Distance to the site's neighbours and change in volume per atom of point defects in crystals that contain molybdenum from calculation

For 8 point defects in crystals that contain molybdenum, the distance to the site's neighbours and change in volume per atom listed here were calculated with r2SCAN, using VASP.

```
crystal    crystal structure                      defect  mean distance to neighbours (Å)  change in volume (%)
TiTa2MoC2               P3m1   W-doped, cell of 24 atoms                            2.121                −0.295
MgMoN2              P6_3/mmc  In-doped, cell of 32 atoms                            2.221                 2.568
W3MoSi7Ge                 Pm                    7.14% Al                            2.652                 0.648
Nb2W2Mo               I4/mmm                      10% Hf                            2.833                 0.521
ZrMo2            cubic Laves                       25% W                            2.697                 0.359
MoP                  WC type  Bi-doped, cell of 36 atoms                            2.671                 3.548
MoSi                   P2_13                    6.25% Ga                            2.811                 0.545
TiMoN2                 P-3m1   P-doped, cell of 36 atoms                            2.302                 2.999
```

The change in volume per atom ranges from −0.295 % for W-doped TiTa2MoC2 to 3.548 % for Bi-doped MoP. Judging from this table, the distance to the site's neighbours says little about the change in volume per atom. Despite almost equal distances to the site's neighbours, 2.697 Å for ZrMo2 with 25% W and 2.671 Å for Bi-doped MoP, the two differ clearly in change in volume per atom: 0.359 % against 3.548 %.